This table holds calculated density and formation energy for 7 crystals that contain nitrogen. The method was PBEsol, run in VASP 6.6.1. Unlike the other values, the mean atomic mass is simply worked out from the formula.

| crystal | structure | density (g/cm³) | formation energy (eV/atom) | mean atomic mass (u) |
|---|---|---|---|---|
| Ga2CuGeN4 | P-6m2 | 6.32 | -0.0377 | 41.5 |
| In4B4AsP3N4 | P3m1 | 5.40 | -0.1741 | 45.4 |
| LaVBN | P4/nmm | 6.46 | -0.8413 | 53.7 |
| ScAl2Ga3N6 | P31m | 4.73 | -1.0909 | 32.7 |
| Al3BN4 | Pm | 3.30 | -1.2820 | 18.5 |
| Hf2TiCN2 | Pm | 11.21 | -1.6654 | 74.1 |
| ZrTi2N3 | C2/m | 6.22 | -1.9094 | 38.2 |

Do not look for a pattern between formation energy and mean atomic mass here. The table shows none. The highest formation energy belongs to Ga2CuGeN4, with -0.0377 eV/atom. The lowest formation energy belongs to ZrTi2N3, with -1.9094 eV/atom. Bear in mind that some of these crystals exist only on paper. Calculations of this kind cannot show which ones can be made.